# Crystals with the cubic perovskite structure that contain oxygen, calculated band gaps

For 13 crystals with the cubic perovskite structure that contain oxygen, Quantum ESPRESSO calculations at the r2SCAN level give the band gaps shown below. The structures used here were relaxed with PBEsol in advance. The mean atomic mass is derived from the formula alone.

```
crystal  mean atomic mass (u)  band gap (eV)
SrHfO3                  62.82          4.099
SrZrO3                  45.37          3.978
LaAlO3                  42.78          3.899
BaZrO3                  55.31          3.797
YAlO3                   32.78          3.451
LaScO3                  46.37          3.173
SrTiO3                  36.70          2.408
BaTiO3                  46.64          2.313
KTaO3                   53.61          2.287
NaNbO3                  32.78          2.110
KNbO3                   36.00          1.976
SrTaO3                  63.31          0.000
NaMoO3                  33.39          0.000
```

No clear link between mean atomic mass and band gap appears here. Band gap rises at each step down the group: SrTiO3 2.408 eV, SrZrO3 3.978 eV, SrHfO3 4.099 eV.